The table lists the defect formation energy and maximum gap near the Fermi level of 11 point defects in crystals that contain oxygen, which I calculated with PBEsol in the unnamed plane-wave code.

```
crystal     crystal structure                                      defect  defect formation energy (eV)  max. gap near the Fermi level (eV)
La2LuYO6                   Pm           La interstitial, cell of 31 atoms                           5.9                               2.988
MgZnO2                  P-4m2                Zn vacancy, cell of 31 atoms                           6.1                               2.068
MgZn2O3                P6_3mc         Zn-on-Mg antisite, cell of 48 atoms                           2.4                               1.246
Li5TaO5                  C2/m           Ta interstitial, cell of 34 atoms                           4.7                               1.554
ZrTiO4                 Pmc2_1         Ti-on-Zr antisite, cell of 24 atoms                           0.6                               2.708
Y2Zr2O7                 Fd-3m                Zr vacancy, cell of 43 atoms                          16.0                               2.294
ZrHfO4                 I4_1/a         Zr-on-Hf antisite, cell of 24 atoms                           0.1                               4.186
NbVO5                      Cc           Cu interstitial, cell of 29 atoms                           0.8                               0.601
Cd2SnO4                  Pbam           Ti interstitial, cell of 29 atoms                           1.0                               0.436
CaCdBi4O12                 Pm   O vacancy (site 2 of 8), cell of 35 atoms                           0.9                               0.384
Mg2Pd3O8               P6_3mc  Mg vacancy (6-fold site), cell of 25 atoms                           7.4                               0.762
```

Of all entries, the Zr vacancy in Y2Zr2O7 shows the highest defect formation energy, at 16.0 eV, while the lowest defect formation energy belongs to the Zr-on-Hf antisite in ZrHfO4, at 0.1 eV. Across these crystals, the maximum gap near the Fermi level shows no clear dependence on the defect formation energy.

I treat the defects as neutral and give their energies for exchange of atoms with the pure elements.